# Point defects in crystals that contain titanium: outward shift of the neighbours and density of states near the Fermi level

For 8 point defects in crystals that contain titanium, the outward shift of the neighbours and density of states near the Fermi level listed here were obtained from calculations with r2SCAN, carried out in VASP.

\begin{tabular}{lrrrr}
\hline
crystal & crystal structure & defect & mean outward shift of neighbours (Å) & DOS within 0.4 eV of the Fermi level (states/eV per atom) \\
\hline
ZrTiCN & R3m & Ti vacancy, cell of 27 atoms & 0.14 & 0.2 \\
Hf2TiCN2 & P3m1 & Hf vacancy (next to 6 N), cell of 23 atoms & 0.12 & 0.2 \\
TiNbAlC & P-6m2 & Ti vacancy, cell of 31 atoms & 0.09 & 0.3 \\
Ti3Be2Ga & P-3m1 & Ga-on-Be antisite, cell of 36 atoms & 0.04 & 0.7 \\
ZrHfTiN3 & P3m1 & Ti-on-Hf antisite, cell of 24 atoms & -0.01 & 0.4 \\
Zr2TiPtSi4 & Pm & Zr vacancy (15-fold site), cell of 31 atoms & -0.04 & 0.5 \\
Zr4HfTiSi4 & P4/m & Ti-on-Zr antisite, cell of 30 atoms & -0.05 & 0.8 \\
TiAl2 & Pmmn & Ti vacancy, cell of 23 atoms & -0.05 & 0.7 \\
\hline
\end{tabular}

Averaged over the 3 crystals that contain carbon, the outward shift of the neighbours amounts to 0.12 Å. For the others, the average is -0.02 Å. Crystals with a larger outward shift of the neighbours tend, on the whole, to have a lower density of states near the Fermi level. Compare the Ga-on-Be antisite in Ti3Be2Ga and the Zr vacancy in Zr2TiPtSi4: the outward shift of the neighbours is larger for the Ga-on-Be antisite in Ti3Be2Ga (0.04 Å against -0.04 Å), whereas the density of states near the Fermi level of the Ga-on-Be antisite in Ti3Be2Ga is higher (0.7 states/eV per atom against 0.5 states/eV per atom). This does not follow the tendency.